## Crystals of space group R-3m, computed volume per atom and density

For 8 crystals of space group R-3m, volume per atom and density were computed. The method was MACE-MPA-0, and the program was MACE. The table shows the results. The column for mean atomic mass is not a result of the calculations. It is taken from the formula.

```
crystal     mean atomic mass (u)  volume per atom (Å³)  density (g/cm³)
Sc                          45.0                 24.42              3.1
Mn3Cr3O8                    32.1                 11.50              4.6
MgAl2N2                     21.3                 11.24              3.1
GaAl3N4                     25.8                  8.68              4.9
Cs2IF                      102.9                 41.05              4.2
Ta2Al3Ni                    83.6                 14.79              9.4
MnFeCo3Ni3                  58.0                 11.29              8.5
Al4AuPd                     68.6                 17.95              6.3
```

Cs2IF has the largest volume per atom in the table, 41.05 Å³. The smallest volume per atom belongs to GaAl3N4, with 8.68 Å³. Crystals with a larger volume per atom mostly have a higher mean atomic mass as well. Compare Sc and Ta2Al3Ni. For Sc, the volume per atom is 24.42 Å³, for Ta2Al3Ni it is 14.79 Å³. So the volume per atom of Sc is larger. But the mean atomic mass of Sc, 45.0 u, is lower than that of Ta2Al3Ni, 83.6 u. For MgAl2N2 and MnFeCo3Ni3, the volume per atom is close: 11.24 Å³ and 11.29 Å³. The mean atomic mass, however, is 21.3 u for MgAl2N2 and 58.0 u for MnFeCo3Ni3.